This table contains 6 crystals of space group I-4m2 and their effective hole mass and minimum direct gap, each calculated with WC in GPAW 26.7.0. The calculations used structures previously relaxed with PBEsol.

| crystal | hole mass (mₑ) | minimum direct gap (eV) |
|---|---|---|
| ZnCd2Te2Se | 0.14 | 0.6 |
| Al2GaAsP2 | 0.26 | 1.6 |
| YTaO4 | 2.88 | 3.0 |
| ScTaO4 | 1.77 | 3.0 |
| GaIn2P3 | 0.14 | 0.8 |
| Cu2AgI3 | 0.36 | 1.0 |

The minimum direct gap is mostly larger where the effective hole mass is larger, though not in every case. The tendency does not hold for Cu2AgI3 and Al2GaAsP2. The effective hole mass of Cu2AgI3 is larger, 0.36 mₑ against 0.26 mₑ, but its minimum direct gap, 1.0 eV, is smaller than that of Al2GaAsP2, 1.6 eV.